Here we look at 10 crystals of space group R3m. Their Drude plasma energy and Fermi velocity were calculated with r2SCAN, using the unnamed plane-wave code, and are given in the table.

\begin{tabular}{lrr}
\hline
crystal & Drude plasma energy (eV) & mean Fermi velocity (×10⁵ m/s) \\
\hline
MoGeC2 & 3.0 & 3.26 \\
TaSiC2 & 3.8 & 3.81 \\
Hf2InC & 4.0 & 6.62 \\
TiNbC & 4.5 & 3.48 \\
BaZn2Ni & 4.7 & 4.68 \\
TiVCN & 5.1 & 4.34 \\
Ta2GaC & 5.1 & 5.79 \\
VWCN & 5.2 & 4.69 \\
TiNbCN & 6.5 & 6.46 \\
TiTaCN & 6.8 & 6.75 \\
\hline
\end{tabular}

The highest Drude plasma energy we found belongs to TiTaCN, at 6.8 eV. The lowest belongs to MoGeC2, at 3.0 eV. Crystals with a higher Fermi velocity mostly also have a higher Drude plasma energy. One case that goes against this is Hf2InC compared with TiVCN. With a Fermi velocity of 6.62 ×10⁵ m/s against 4.34 ×10⁵ m/s, Hf2InC has the higher Fermi velocity, but its Drude plasma energy of 4.0 eV is lower than the 5.1 eV of TiVCN. The Drude plasma energy rises steadily along TiVCN 5.1 eV, TiNbCN 6.5 eV, TiTaCN 6.8 eV, where one element moves down its group of the periodic table. The 4 crystals that contain nitrogen have a mean Drude plasma energy of 5.9 eV, compared with 4.2 eV for the others.